**Calculated surface energy and mean nearest-neighbour distance for films with (110) faces**

Listed here are the surface energy and mean nearest-neighbour distance of 15 films with (110) faces. All values were obtained from MACE-MPA-0 calculations run in MACE 0.3.16.

```
crystal       crystal structure    film  surface energy (J/m²)  mean nearest-neighbour distance (Å)
Cs2IBr(110)              P4/mmm   6.2 Å                  0.147                                 3.74
MgIn(110)                P4/mmm   9.3 Å                  0.506                                 3.16
Li2LuMg(110)            Heusler  10.0 Å                  0.723                                 3.01
La3PTe2(110)             I4/mmm   9.5 Å                  0.443                                 2.98
Na2CdSi(110)              F-43m   4.9 Å                  0.227                                 2.75
Cu2Pt(110)                 Immm  10.9 Å                  1.328                                 2.63
Ga2NiPt(110)             P4/mmm   4.2 Å                  0.697                                 2.54
ZnSnP2(110)               I-42d   6.0 Å                  0.672                                 2.41
BeCo(110)             CsCl type   3.6 Å                  2.724                                 2.30
Nb6C5(110)                 C2/m  13.5 Å                  2.264                                 2.12
RuO2(110)                rutile  15.8 Å                  1.091                                 1.96
ZnO(110)               P4_2/mnm   9.8 Å                  0.877                                 1.94
GaN(110)            zinc blende   6.4 Å                  1.522                                 1.90
MgSiN2(110)               I-42d   8.2 Å                  2.261                                 1.80
ScAsO4(110)            I4_1/amd   9.5 Å                  0.734                                 1.79
```

Mean nearest-neighbour distance and surface energy run roughly against each other: the crystals with a larger mean nearest-neighbour distance mostly have a lower surface energy. A counterexample is given by BeCo(110) and ScAsO4(110). Although BeCo(110) has the larger mean nearest-neighbour distance (2.30 Å against 1.79 Å), a higher surface energy is obtained for it (2.724 J/m² against 0.734 J/m²). Although the mean nearest-neighbour distance is nearly equal for MgSiN2(110) (1.80 Å) and ScAsO4(110) (1.79 Å), their surface energy differs clearly: 2.261 J/m² against 0.734 J/m².